### Point defects in crystals that contain gold compared by defect formation energy, maximum shift of a host atom and density of states near the Fermi level

For 11 point defects in crystals that contain gold the table gives defect formation energy, maximum shift of a host atom and density of states near the Fermi level. The numbers were calculated with PBEsol, run in VASP 6.6.1.

\begin{tabular}{lrrrrr}
\hline
crystal & crystal structure & defect & defect formation energy (eV) & max. shift of a host atom (Å) & DOS within 0.4 eV of the Fermi level (states/eV per atom) \\
\hline
AuBiTe4 & P2/m & Te vacancy (3-fold site), cell of 23 atoms & 0.865 & 0.69 & 0.418 \\
YAgAu4 & F-43m & Ag-on-Y antisite, cell of 24 atoms & 3.013 & 0.35 & 0.415 \\
Al4CuAu & I422 & Cu-on-Al antisite, cell of 24 atoms & 0.568 & 0.17 & 0.361 \\
Au3Pd & Cu3Au type & B interstitial, cell of 33 atoms & 0.340 & 0.13 & 0.312 \\
YAuSn & P6\_3mc & Au vacancy, cell of 35 atoms & 1.696 & 0.11 & 0.204 \\
AlGaAu & I-4m2 & Ga-on-Au antisite, +4.5\% biaxial strain in the (001) plane, cell of 24 atoms & 1.051 & 0.08 & 0.296 \\
Ag2AuPd & Pmm2 & Ag vacancy (next to 6 Ag, 4 Au and 2 Pd), cell of 31 atoms & 0.898 & 0.07 & 0.339 \\
MgAu & CsCl type & Au-on-Mg antisite, cell of 32 atoms & 2.151 & 0.06 & 0.298 \\
AgAu2 & Immm & Ag vacancy, cell of 26 atoms & 0.788 & 0.05 & 0.247 \\
NaAu2 & cubic Laves & Au vacancy, cell of 23 atoms & 0.637 & 0.04 & 0.260 \\
Ag6AuPd & P4/mmm & Pd-on-Au antisite, cell of 32 atoms & -0.031 & 0.02 & 0.259 \\
\hline
\end{tabular}

Crystals with a higher density of states near the Fermi level tend to have a larger maximum shift of a host atom as well, though not in every case. The trend fails for the Au-on-Mg antisite in MgAu and the Au vacancy in YAuSn. The Au-on-Mg antisite in MgAu leads in density of states near the Fermi level, 0.298 states/eV per atom to 0.204 states/eV per atom, and yet its maximum shift of a host atom of 0.06 Å is smaller than the 0.11 Å of the Au vacancy in YAuSn. Compare the Te vacancy in AuBiTe4 and the Ag-on-Y antisite in YAgAu4: the density of states near the Fermi level is almost equal (0.418 states/eV per atom against 0.415 states/eV per atom), the maximum shift of a host atom is not (0.69 Å against 0.35 Å). The largest maximum shift of a host atom belongs to the Te vacancy in AuBiTe4, at 0.69 Å, and the smallest maximum shift of a host atom to the Pd-on-Au antisite in Ag6AuPd, at 0.02 Å.

The defect energies are for neutral defects, with atoms exchanged with the pure elements.